**Point defects in crystals that contain titanium compared by distance to the site's neighbours and change in volume per atom**

The table lists the distance to the site's neighbours and change in volume per atom of 10 point defects in crystals that contain titanium, calculated with PET-MAD-S 1.6 in UPET 0.3.1.

| crystal | crystal structure | defect | mean distance to neighbours (Å) | change in volume (%) |
|---|---|---|---|---|
| Ti | hcp | Sc-doped, cell of 36 atoms | 2.963 | 0.958 |
| ZrTiSi4 | F222 | 25% As | 2.933 | 2.862 |
| Ti3NbSi4 | Pmmm | 16.7% Hf, +1% biaxial strain in the (001) plane | 2.852 | 0.751 |
| TiPdSi2 | P4/mmm | 25% Ga | 2.728 | 0.487 |
| TiRu | CsCl type | Zr-doped, cell of 32 atoms | 2.715 | 1.310 |
| TiTaSi4 | Amm2 | 12.5% Ge | 2.604 | 1.588 |
| TiFe2Sn | Heusler | 25% Al | 2.526 | -2.349 |
| TiNbC2 | R-3m | Zr-doped, cell of 28 atoms | 2.267 | 1.890 |
| HfTi3N4 | Cmmm | 6.25% O | 2.264 | 0.202 |
| TiWN | Cm | 16.7% Zr | 2.188 | 2.319 |

Knowing the distance to the site's neighbours tells us little about the change in volume per atom here. Of the crystals, 4 contain silicon. Their mean distance to the site's neighbours is 2.779 Å, compared with 2.487 Å for the rest. TiWN with 16.7% Zr shows the smallest distance to the site's neighbours, 2.188 Å, and Sc-doped Ti the largest, 2.963 Å.